## Band gaps of crystals that contain scandium

We ran revPBE calculations in PySCF 2.15.1 for 9 crystals that contain scandium and report their band gaps in the following table. All structures were first relaxed with PBE and then used as they were. The mean atomic mass is listed for reference and follows from the formula, not from any calculation.

| crystal | structure | band gap (eV) | mean atomic mass (u) |
|---|---|---|---|
| Sc3CuSe2S3 | P-62m | 1.39 | 50 |
| ScS | rock salt | 0.00 | 39 |
| Sc3CuTeSeS3 | P-6 | 1.01 | 56 |
| Sc2O3 | P-3m1 | 3.43 | 28 |
| ScAl2InN4 | P3m1 | 1.71 | 34 |
| ScGaInN3 | P3m1 | 0.98 | 45 |
| ScN | rock salt | 0.00 | 29 |
| Sc3CuTe2S3 | P-62m | 0.93 | 61 |
| YScGaN3 | P3m1 | 0.89 | 41 |

No clear tendency links the mean atomic mass to the band gap in this table.